Fermi velocity and density of states near the Fermi level for a set of crystals of three elements

Calculations with TPSS, performed in Quantum ESPRESSO 7.5, provide the Fermi velocity and density of states near the Fermi level of the 10 crystals of three elements gathered in the following table. Structural relaxation had been carried out beforehand with PBE, and these structures were used without change. The mean atomic mass listed in the table follows from the formula alone and was not computed.

| crystal | structure | mean atomic mass (u) | mean Fermi velocity (×10⁵ m/s) | DOS within 0.2 eV of the Fermi level (states/eV per atom) |
|---|---|---|---|---|
| LiMg2Pt | Heusler | 62.66 | 8.266 | 0.4 |
| Zn2NiPd | P4/mmm | 73.97 | 5.855 | 0.4 |
| Ta2OsMo | Heusler | 162.02 | 5.205 | 0.3 |
| MnCd2Rh | Heusler | 95.67 | 5.158 | 0.6 |
| V2PC | P4/mmm | 36.22 | 4.071 | 0.8 |
| FeNiPt2 | P4/mmm | 126.17 | 3.990 | 0.7 |
| CdHgO2 | P4/mmm | 86.25 | 3.500 | 0.2 |
| TiTaCo2 | Pmm2 | 86.67 | 2.623 | 1.0 |
| TiNbCo2 | Pmm2 | 64.66 | 2.562 | 0.9 |
| La2CoNi | R3m | 98.86 | 2.138 | 1.2 |

The Fermi velocity ranges from 2.138 ×10⁵ m/s for La2CoNi to 8.266 ×10⁵ m/s for LiMg2Pt. The density of states near the Fermi level and the Fermi velocity broadly move in opposite directions: where the density of states near the Fermi level is higher, the Fermi velocity is usually lower. Among the departures from this tendency is MnCd2Rh. Its density of states near the Fermi level of 0.6 states/eV per atom exceeds the 0.2 states/eV per atom of CdHgO2, whereas its Fermi velocity (5.158 ×10⁵ m/s) is higher than the 3.500 ×10⁵ m/s found for CdHgO2.